# Table: work function and density of states near the Fermi level, films that contain silicon

For each of 9 films that contain silicon, the work function and density of states near the Fermi level were calculated with PBEsol, using GPAW, and are entered in the table.

```
crystal        crystal structure                     film  work function (eV)  DOS within 0.2 eV of the Fermi level (states/eV per atom)
Zr2SiC(010)               Pmc2_1                   15.1 Å                 3.9                                                       0.40
Si3SnC6(001)                   –   8 Å, Sn at the surface                 4.0                                                       0.21
TiWSi2(100)                 Imm2                    4.6 Å                 4.1                                                       0.63
AlMoSi(0001)              P3_212                    8.8 Å                 4.1                                                       0.66
TiMoSi2(010)              P2_1/m                    4.0 Å                 4.4                                                       0.73
TiSi2(100)                  Cmcm                    3.5 Å                 4.4                                                       1.25
CoNi3Si4(001)                  –  11 Å, Co at the surface                 4.5                                                       0.36
Re2SiGe(100)                P2_1                   14.5 Å                 4.6                                                       0.67
NiPdSi2(001)              P2_1/m                   17.5 Å                 4.6                                                       0.38
```

No clear trend links the density of states near the Fermi level to the work function here.